Elastic constant C33, shear modulus, elastic constant C44 and volume per atom of crystals that contain tungsten

The table below lists elastic constant C33, shear modulus, elastic constant C44 and volume per atom for 12 crystals that contain tungsten. All values are calculated, using HSE06 in the unnamed plane-wave code.

| crystal | structure | C33 (GPa) | shear modulus (GPa) | C44 (GPa) | volume per atom (Å³) |
|---|---|---|---|---|---|
| Au4W | I4/m | 214.90 | 35.8 | 34.0 | 16.9 |
| NbAl10W | P312 | 272.57 | 97.7 | 103.9 | 15.6 |
| Pt2WMo | P4/mmm | 520.71 | 165.3 | 201.0 | 15.0 |
| WGe2 | I4/mmm | 434.31 | 169.9 | 181.2 | 14.9 |
| WSi2 | I4/mmm | 594.68 | 214.8 | 227.3 | 13.4 |
| AlCu2W | P4/mmm | 201.42 | 92.4 | 154.4 | 13.2 |
| CdWN2 | P6_3/mmc | 380.56 | 100.1 | 49.5 | 11.1 |
| AlWN2 | P3m1 | 623.70 | 112.8 | 81.2 | 11.0 |
| WB | I4_1/amd | 645.07 | 231.7 | 254.1 | 10.3 |
| WMo3N4 | P-3m1 | 849.40 | 249.6 | 257.9 | 9.8 |
| MgWN2 | P6_3/mmc | 579.52 | 220.1 | 186.9 | 9.6 |
| VW2N3 | R32 | 859.23 | 234.8 | 199.3 | 9.5 |

Au4W has the lowest elastic constant C44 here, 34.0 GPa. At the other end is WMo3N4, with 257.9 GPa. If you sort by shear modulus, the elastic constant C44 mostly rises along with it. A higher shear modulus tends to mean a higher elastic constant C44. The trend breaks for CdWN2 and AlCu2W. Their shear moduli are 100.1 GPa and 92.4 GPa, their elastic constants C44 49.5 GPa and 154.4 GPa. So CdWN2 has the higher shear modulus but a lower elastic constant C44. There is a further exception in MgWN2 and Pt2WMo. MgWN2 has the higher shear modulus (220.1 GPa against 165.3 GPa), but its elastic constant C44 of 186.9 GPa is lower than the 201.0 GPa of Pt2WMo.